### Calculated density and band gap for crystals that contain iodine

The density and band gap given here for 10 crystals that contain iodine were obtained by calculation, using r2SCAN as implemented in GPAW 26.7.0.

```
crystal          structure  density (g/cm³)  band gap (eV)
Cs3I2Br             I4/mmm              3.6          4.436
Na3LiI4              Pm-3m              3.7          4.527
CsNaI2               P-3m1              3.8          4.159
CsICl2                R-3m              3.8          2.545
NaPbI3    cubic perovskite              4.0          1.632
NaIO4               I4_1/a              4.2          2.493
KAgI2                P-3m1              4.7          2.861
CsCdIBr2            P4/mmm              4.8          0.878
LaI              NiAs type              6.6          0.000
AuI            zinc blende              7.8          0.000
```

The density and the band gap tend to run in opposite directions here: a higher density usually comes with a smaller band gap. KAgI2 and NaPbI3 go against this tendency. The density of KAgI2 (4.7 g/cm³) is higher than that of NaPbI3 (4.0 g/cm³), yet its band gap (2.861 eV) is larger than the band gap of NaPbI3 (1.632 eV).

The density ranges from 3.6 g/cm³ for Cs3I2Br to 7.8 g/cm³ for AuI. If the table is split into the 4 crystals that contain sodium and the rest, the mean density is 3.9 g/cm³ for the first group and 5.2 g/cm³ for the second.